Computed minimum optical phonon frequency and elastic constant C33, crystals of three elements

Given: the minimum optical phonon frequency and elastic constant C33 of 11 crystals of three elements, as calculated with PET-OMat-S in UPET. The mean atomic mass needs no calculation of the crystal. The formula gives it.

\begin{tabular}{lrrr}
\hline
crystal & min. optical phonon at Γ (cm⁻¹) & mean atomic mass (u) & C33 (GPa) \\
\hline
Hf5C2N3 (I4/mmm) & 87 & 95.85 & 503.74 \\
Ti3Ru2Mo (P4/mmm) & 95 & 73.62 & 319.79 \\
FeCo6Ni7 (P4/mmm) & 66 & 58.59 & 316.02 \\
PtIr3Si4 (P4mm) & 60 & 110.51 & 310.16 \\
Mn3NiAs (P4/mmm) & -146 & 59.69 & 252.61 \\
FeMoGe (P-62m) & 56 & 74.81 & 242.38 \\
FeNi3Pt4 (P4mm) & 85 & 126.53 & 230.63 \\
GaAuTe2 (P-3m1) & 51 & 130.47 & 95.32 \\
HfPbH6 (R-3m) & -38 & 48.97 & 64.93 \\
ZnPbS2 (P3m1) & 32 & 84.17 & 46.72 \\
KCo2Hg9 (P6/mmm) & 26 & 163.52 & 41.58 \\
\hline
\end{tabular}

The elastic constant C33 ranges from 41.58 GPa for KCo2Hg9 to 503.74 GPa for Hf5C2N3. Where the minimum optical phonon frequency is higher, the elastic constant C33 tends to be higher as well. The tendency does not hold for GaAuTe2 against Mn3NiAs. With a minimum optical phonon frequency of 51 cm⁻¹ against −146 cm⁻¹, GaAuTe2 still has an elastic constant C33 of 95.32 GPa, which is lower than the 252.61 GPa of Mn3NiAs. Read each negative value in the table as an imaginary frequency. If one appears, the structure is not stable as given.